Listed here are 13 sheets that contain selenium together with their mean nearest-neighbour distance and density of states near the Fermi level, which were obtained from r2SCAN calculations in the unnamed plane-wave code.

| crystal | mean nearest-neighbour distance (Å) | DOS within 0.2 eV of the Fermi level (states/eV per atom) |
|---|---|---|
| TaFeSe4 | 2.4466 | 0.243 |
| TiSnSe4 | 2.6040 | 0.191 |
| NbSeS | 2.5201 | 0.920 |
| NbWSe2S2 | 2.4632 | 0.442 |
| TiTeSe | 2.6429 | 0.315 |
| Ti2ReMoSeS7 | 2.4047 | 0.184 |
| PtSeS | 2.4664 | 0.765 |
| TaSeS | 2.5136 | 0.792 |
| TaWSe2S2 | 2.4668 | 0.399 |
| ReW2MoSeS7 | 2.4084 | 0.239 |
| TaWMo2Se8 | 2.5420 | 0.433 |
| TaNbMo2Se8 | 2.5549 | 0.489 |
| SrHfSe6 | 2.7958 | 0.301 |

Here the mean nearest-neighbour distance and the density of states near the Fermi level appear to be largely unrelated. With 2.7958 Å, SrHfSe6 shows the largest mean nearest-neighbour distance in the table, while the smallest mean nearest-neighbour distance, 2.4047 Å, belongs to Ti2ReMoSeS7.